### Calculated volume per atom and density of crystals that contain selenium

The table below lists the volume per atom and density of 11 crystals that contain selenium, as calculated with PBE+D3(BJ) in VASP 6.6.1. The column for mean atomic mass follows from the formula of each crystal and does not depend on the calculations.

```
crystal	volume per atom (Å³)	density (g/cm³)	mean atomic mass (u)
ReWTeSeS2 (Pm)	19.430	9.1	106.79
GaSe (NiAs type)	20.594	6.0	74.35
PtSn2Se2S4 (P3m1)	21.737	6.1	79.85
Ta2Mo2Te3Se5 (P3m1)	21.961	8.4	110.95
HfTiSn3Se5S5 (P3m1)	22.998	5.5	75.84
ZrSn4TeSe9 (P3m1)	25.884	6.0	93.63
Bi2Sb2Te2SeS3 (Cm)	27.021	6.7	109.18
NbVSe5 (Pm)	27.030	4.7	76.96
Bi2Sb2Te2SeS3 (Pm)	27.660	6.6	109.18
Sn3Te4Se2 (P3m1)	28.161	6.7	113.83
RbK3Se2Br6Cl6 (R3m)	29.448	3.3	58.49
```

A higher mean atomic mass is usually accompanied by a higher density in this table. Not every crystal fits. Sn3Te4Se2 has a higher mean atomic mass than ReWTeSeS2 (113.83 u against 106.79 u), but a lower density (6.7 g/cm³ against 9.1 g/cm³). The difference in density between Sn3Te4Se2 and ReWTeSeS2 is explained by the space the atoms occupy. The volume per atom of Sn3Te4Se2 is 28.161 Å³ against 19.430 Å³, which more than offsets its heavier atoms. Similarly, whereas NbVSe5 has a higher mean atomic mass than GaSe (76.96 u and 74.35 u respectively), the density of NbVSe5 is lower than that of GaSe, with values of 4.7 g/cm³ and 6.0 g/cm³. Because each atom of NbVSe5 occupies 27.030 Å³, compared with 20.594 Å³ in GaSe, NbVSe5 is less dense even though its atoms are heavier. Averaged over the 6 crystals that contain tellurium, the density is 7.2 g/cm³. For the remaining crystals the average is 5.1 g/cm³.